Calculated values of band gaps for crystals of space group Cmc2_1

Using GPAW with HSE06@PBE, the band gaps were calculated for 16 crystals of space group Cmc2_1, and the table below presents them side by side. It should be kept in mind that the geometries come from a prior relaxation with r2SCAN. Unlike the other columns, the mean atomic mass is not computed from the calculations. It is fixed by the formula alone.

| crystal | mean atomic mass (u) | band gap (eV) |
|---|---|---|
| Mg2CdSe2S | 58.5 | 3.04 |
| RbKS3 | 44.1 | 2.39 |
| MgZn2TeSe2 | 73.4 | 1.94 |
| Zn2CdO3 | 48.5 | 1.87 |
| Al4CO4 | 20.4 | 5.14 |
| Cd3TeSe2 | 103.8 | 0.94 |
| Mg2PbSe2S | 74.3 | 2.79 |
| GeSnSe2 | 87.3 | 0.51 |
| MgZn3O4 | 35.6 | 3.14 |
| Mg2HgSe2S | 73.2 | 2.48 |
| Al2InN3 | 35.1 | 2.66 |
| Cd3TeS2 | 88.2 | 1.77 |
| AlGa2N3 | 34.7 | 3.99 |
| RbKSe3 | 72.3 | 1.50 |
| Li2SiO3 | 15.0 | 7.17 |
| Y3AlO6 | 39.0 | 6.15 |

As a tendency, the crystals whose band gap is larger show a lower mean atomic mass, even if a few do not fit. Compare Mg2PbSe2S with Zn2CdO3: Mg2PbSe2S has the larger band gap, 2.79 eV against 1.87 eV, while its mean atomic mass of 74.3 u is higher than the 48.5 u of Zn2CdO3. If we separate out the 5 crystals that contain oxygen, their mean band gap is 4.69 eV, while the others average 2.18 eV.